Calculated mean nearest-neighbour distance and formation energy of crystals of space group R-3c that contain oxygen

Using SevenNet with SevenNet-l3i5+D3(BJ), we computed the mean nearest-neighbour distance and formation energy of 8 crystals of space group R-3c that contain oxygen, and the table reports the results.

| crystal | mean nearest-neighbour distance (Å) | formation energy (eV/atom) |
|---|---|---|
| LaLuO3 | 2.212 | -3.6269 |
| LuYO3 | 2.175 | -3.5497 |
| LuScO3 | 2.016 | -3.4671 |
| Al2O3 | 1.862 | -3.1113 |
| KBe2BO3F2 | 1.600 | -2.8806 |
| TaAgO3 | 2.086 | -2.0077 |
| TaCuO3 | 1.984 | -2.0043 |
| LiNO3 | 1.442 | -1.0502 |

The values of the formation energy span a range between LaLuO3, at -3.6269 eV/atom, and LiNO3, at -1.0502 eV/atom. Crystals with a larger mean nearest-neighbour distance tend to have a lower formation energy, although the trend is not strict. Compared with Al2O3, TaAgO3 has a larger mean nearest-neighbour distance (2.086 Å versus 1.862 Å) but a formation energy that is higher (-2.0077 eV/atom versus -3.1113 eV/atom), contrary to the general tendency. A mean formation energy of -3.5479 eV/atom is found for the 3 crystals that contain lutetium, compared with -2.2108 eV/atom for the rest.